## Computed surface energy, mean nearest-neighbour distance and work function for films that contain platinum

The table lists surface energy, mean nearest-neighbour distance and work function for 8 films that contain platinum. We compute all values with PBE in VASP 6.6.1.

| crystal | crystal structure | film | surface energy (J/m²) | mean nearest-neighbour distance (Å) | work function (eV) |
|---|---|---|---|---|---|
| PtSi(100) | Pnma | 8.5 Å | 1.46 | 2.3996 | 4.93 |
| HfPtGe2(100) | Pmn2_1 | 5.8 Å | 1.27 | 2.6107 | 4.34 |
| ZrPtGe2(100) | Pmn2_1 | 8.2 Å | 1.14 | 2.6172 | 4.09 |
| TiPtSi(001) | Pnma | 11.1 Å | 2.24 | 2.4883 | 4.24 |
| Fe3Pd2Pt(110) | P4/mmm | 5.8 Å | 1.88 | 2.6275 | 4.72 |
| Ca2ZnPt(010) | Amm2 | 8.4 Å | 0.69 | 2.7347 | 3.01 |
| ZrPtSi(110) | half-Heusler | 6.5 Å | 1.96 | 2.5528 | 3.89 |
| PtTe2(11-20) | CdI2 type | 6.1 Å | 0.61 | 2.6421 | 5.04 |

We see a general tendency for a higher surface energy to go with a smaller mean nearest-neighbour distance. Compare Fe3Pd2Pt(110) with HfPtGe2(100): the surface energy of Fe3Pd2Pt(110) is higher (1.88 J/m² against 1.27 J/m²), and still its mean nearest-neighbour distance is larger, at 2.6275 Å against 2.6107 Å. Mean surface energy: 1.89 J/m² for the 3 crystals that contain silicon, 1.12 J/m² for all others. The surface energy spans from 0.61 J/m² for PtTe2(11-20) to 2.24 J/m² for TiPtSi(001).